I calculated the volumes per atom of 10 crystals that contain platinum with r2SCAN in the unnamed plane-wave code, and the results are in the table below. The mean atomic mass is given by the formula alone, so it is not a calculated result.

```
crystal               volume per atom (Å³)  mean atomic mass (u)
AlPt (P2_13)                         14.51                   111
Pt2Ge (antifluorite)                 16.53                   154
SrPtAs (P6_3/mmc)                    23.71                   119
FePt (CsCl type)                     14.20                   125
KPt (WC type)                        20.14                   117
TiPt3 (Cu3Au type)                   15.07                   158
Pt2Ge (P-62m)                        15.47                   154
PtSb2 (Pnnm)                         23.79                   146
PtS (P4_2/mmc)                       18.67                   114
PtW3 (Cu3Au type)                    15.58                   187
```

Of all the crystals here, PtSb2 has the largest volume per atom (23.79 Å³), while FePt has the smallest (14.20 Å³). Comparing the mean atomic mass with the volume per atom, there is no clear relation between them for this set of crystals.